Each of the 14 films that contain hydrogen in the table has its ionisation energy, surface energy and band gap from a calculation with PBEsol, run in Quantum ESPRESSO 7.5.

```
crystal         crystal structure    film  ionisation energy (eV)  surface energy (J/m²)  band gap (eV)
BaAlSiH(11-20)               P3m1   8.6 Å                     3.7                   0.93           0.50
La4H3N3(100)                 P2/m  12.0 Å                     4.0                   0.71           1.39
Ca2OsH6(111)                Fm-3m   8.3 Å                     3.9                   0.59           2.69
AlH3(010)                    Pnnm  11.0 Å                     6.2                   0.52           2.74
BaAlAgH6(110)               F-43m  10.8 Å                     4.4                   0.34           0.61
Na2HCl(11-20)                R-3m   7.4 Å                     4.8                   0.32           3.32
Cs3HF2(001)                  Immm   6.4 Å                     3.6                   0.30           2.81
Mg3H2Cl4(100)              I4/mmm   3.6 Å                     7.4                   0.29           4.27
KH(110)                 rock salt   4.0 Å                     3.5                   0.29           2.56
Na4H3F(110)                P4/mmm   9.5 Å                     4.3                   0.24           3.40
KHF2(100)                  I4/mcm  11.2 Å                     8.3                   0.24           6.90
KHS(010)                   P2_1/m  12.2 Å                     4.9                   0.23           3.14
NaBH4(001)               P4_2/nmc  11.6 Å                     6.7                   0.16           5.79
KH2N(100)                P4_2/ncm   7.4 Å                     3.2                   0.14           1.98
```

Crystals with a higher ionisation energy mostly have a larger band gap as well. BaAlAgH6(110) and Cs3HF2(001) go against the tendency. With 4.4 eV against 3.6 eV, the ionisation energy of BaAlAgH6(110) is higher, while its band gap, 0.61 eV, is smaller than that of Cs3HF2(001), 2.81 eV.